We calculated the surface energy, mean nearest-neighbour distance and ionisation energy of 7 films that contain germanium with PBEsol, using VASP, and collect the results in the table below.

| crystal | crystal structure | film | surface energy (J/m²) | mean nearest-neighbour distance (Å) | ionisation energy (eV) |
|---|---|---|---|---|---|
| ZnGeN2(100) | Pna2_1 | 8.2 Å | 1.73 | 1.8337 | 5.583 |
| GeS(11-20) | R3m | 5.6 Å | 0.42 | 2.3351 | 4.723 |
| SiGeO4(001) | C2 | 12.7 Å | 1.27 | 1.6444 | 8.132 |
| GeO2(100) | P4_12_12 | 9.9 Å | 0.48 | 1.7522 | 8.282 |
| ZrGeO4(001) | I4_1/a | 7.9 Å | 1.08 | 1.8350 | 7.526 |
| Mg4SiGe(11-20) | R-3m | 11.2 Å | 0.89 | 2.7084 | 3.966 |
| Sc2Ge2Te3Se2(010) | Cm | 5.7 Å | 0.21 | 2.6577 | 4.760 |

The ionisation energy ranges from 3.966 eV for Mg4SiGe(11-20) to 8.282 eV for GeO2(100). The mean nearest-neighbour distance and the ionisation energy are inversely correlated: where the mean nearest-neighbour distance is larger, the ionisation energy is usually lower. Comparing GeO2(100) and SiGeO4(001) shows a deviation from this behaviour, since GeO2(100) combines a larger mean nearest-neighbour distance (1.7522 Å against 1.6444 Å) with an ionisation energy that is higher (8.282 eV against 8.132 eV). The 3 crystals that contain oxygen have a mean ionisation energy of 7.980 eV, compared with 4.758 eV for the remaining crystals. ZnGeN2(100) and ZrGeO4(001) have nearly the same mean nearest-neighbour distance (1.8337 Å and 1.8350 Å) but clearly different values of the ionisation energy (5.583 eV and 7.526 eV).